Below are density and mean nearest-neighbour distance for 20 crystals that contain tellurium. The values were computed with PET-OMat-S, using UPET 0.3.1. Mean atomic mass is fixed by the formula and is not a calculated quantity.

\begin{tabular}{lrrr}
\hline
crystal & density (g/cm³) & mean atomic mass (u) & mean nearest-neighbour distance (Å) \\
\hline
RhTe (NiAs type) & 9.4 & 115.3 & 2.7413 \\
Tl6TeO6 (R-3) & 7.8 & 111.5 & 2.1747 \\
ZnHgPb6Te8 (P2/m) & 7.6 & 158.1 & 2.9579 \\
Pb2TeS (Cm) & 7.3 & 143.5 & 2.9048 \\
ZnCdTe2 (P4/mmm) & 6.7 & 108.2 & 2.9879 \\
Ag2GePbTe4 (Ama2) & 6.4 & 125.7 & 2.7309 \\
Mn2ZnTe4 (spinel) & 6.0 & 98.0 & 2.7026 \\
ScCuTe2 (P3m1) & 5.7 & 90.9 & 2.6670 \\
ScGeSbTe4 (F222) & 5.7 & 107.1 & 2.9187 \\
AlSnTe2 (P4/mmm) & 5.7 & 100.2 & 3.0846 \\
CdCu2SiTe4 (Ama2) & 5.6 & 97.2 & 2.6180 \\
LiNiAgTe2 (C2/m) & 5.6 & 85.7 & 2.6756 \\
ZnCdTe2 (I-42d) & 5.5 & 108.2 & 2.7296 \\
ZnCd3Te4 (P-43m) & 5.5 & 114.1 & 2.7630 \\
In2TeS (Ima2) & 5.3 & 97.3 & 2.8251 \\
In2TeS (Pmn2\_1) & 5.2 & 97.3 & 2.6455 \\
MgCd3Te4 (Cm) & 5.0 & 109.0 & 2.8462 \\
Zn2TeS (P-4m2) & 4.9 & 72.6 & 2.4742 \\
TeS3 (R-3c) & 4.2 & 55.9 & 2.6715 \\
Mg2TeS (P6\_3mc) & 3.1 & 52.1 & 2.5541 \\
\hline
\end{tabular}

As a tendency, mean atomic mass is higher in crystals whose density is higher. The tendency does not hold for ScCuTe2 and MgCd3Te4. Although the density of ScCuTe2 (5.7 g/cm³) is higher than that of MgCd3Te4 (5.0 g/cm³), its mean atomic mass (90.9 u) is lower than that of MgCd3Te4 (109.0 u). The density of MgCd3Te4 is below that of ScCuTe2 while its mean atomic mass is higher. Density is mean atomic mass divided by volume per atom, and the atoms of MgCd3Te4 take up more room (35.87 Å³ against 26.29 Å³).